Point defects in crystals that contain bismuth: defect formation energy and maximum gap near the Fermi level

Listed are 10 point defects in crystals that contain bismuth with their defect formation energy and maximum gap near the Fermi level, as calculated with rVV10 in the unnamed plane-wave code.

```
crystal       crystal structure                                             defect  defect formation energy (eV)  max. gap near the Fermi level (eV)
In2Bi2As3Br3                  –  Br vacancy (site 3 of 3), sheet, cell of 19 atoms                           1.7                                 0.3
Bi4Te3Se3                   R3m         Te vacancy (site 1 of 3), cell of 29 atoms                           1.6                                 0.3
BiBrO                    P4/nmm                       Bi vacancy, cell of 23 atoms                           6.6                                 2.2
Ge2BiSbTe5                  R3m         Ge vacancy (site 2 of 2), cell of 35 atoms                           0.9                                 0.4
PbBi2Te4                   R-3m  Pb-on-Te antisite (3-fold site), cell of 28 atoms                           1.2                                 0.3
GeBiSbTe4                  R-3m                   O interstitial, cell of 43 atoms                          -0.9                                 0.5
Bi2Sb2Te5S                   Cm                  Sb interstitial, cell of 31 atoms                           2.3                                 0.3
GeBi2Sb2Te7                P3m1         Te vacancy (site 7 of 7), cell of 47 atoms                           1.5                                 0.3
Bi2SeO5                    Aem2          O vacancy (site 5 of 6), cell of 31 atoms                           2.5                                 1.6
Bi2Sb2Te3Se3                R3m         Se vacancy (site 2 of 3), cell of 29 atoms                           2.0                                 0.2
```

The largest maximum gap near the Fermi level is found for the Bi vacancy in BiBrO and the smallest maximum gap near the Fermi level for the Se vacancy in Bi2Sb2Te3Se3, at 2.2 eV and 0.2 eV. The maximum gap near the Fermi level varies without clear regard to the defect formation energy. The 7 crystals that contain tellurium have a mean maximum gap near the Fermi level of 0.3 eV, the others one of 1.4 eV.

All defects are neutral. Their energies refer to exchange of atoms with the pure elements.